Table of mean nearest-neighbour distance and density for crystals of space group I4/mmm

For 16 crystals of space group I4/mmm, I ran AM05 calculations in SIESTA and collected the mean nearest-neighbour distance and density in the table below. The mean atomic mass is given by the composition, so it does not come out of the calculations.

```
crystal   mean atomic mass (u)  mean nearest-neighbour distance (Å)  density (g/cm³)
Zn3Bi                      101                                2.972              9.0
Zn3Cd                       77                                2.789              8.3
La2Bi                      162                                3.349              8.0
LaNi2Ge2                    80                                2.538              7.9
Zn3Sn                       79                                2.872              7.8
CaPd2Ge2                    80                                2.653              7.1
SrPd2P2                     72                                2.525              7.0
SrNi2Ge2                    70                                2.541              6.7
MoSi2                       51                                2.591              6.4
CaCu2Ge2                    62                                2.566              6.1
Sr2MoO4                     48                                2.127              5.7
Sr2AgO4                     50                                2.144              5.6
Rb3CrBr6                    79                                2.758              3.3
Li2GeN2                     23                                1.867              2.5
Li2SiN2                     14                                1.808              1.6
Li2CN2                      11                                1.594              1.4
```

- The extremes of the mean nearest-neighbour distance are La2Bi at 3.349 Å and Li2CN2 at 1.594 Å.
- There is a tendency for the mean nearest-neighbour distance to be larger where the mean atomic mass is higher.
- Compare LaNi2Ge2 with Zn3Cd: at 80 u against 77 u, the mean atomic mass of LaNi2Ge2 is higher, while its mean nearest-neighbour distance of 2.538 Å is smaller than the 2.789 Å of Zn3Cd.
- The trend also fails for SrPd2P2 and MoSi2. For SrPd2P2 the mean atomic mass is 72 u, against 51 u for MoSi2, so its mean atomic mass is higher. Its mean nearest-neighbour distance, however, is smaller: 2.525 Å compared with 2.591 Å.
- Replacing one element by the next one down its group increases the mean nearest-neighbour distance at each step: Li2CN2 1.594 Å, Li2SiN2 1.808 Å, Li2GeN2 1.867 Å.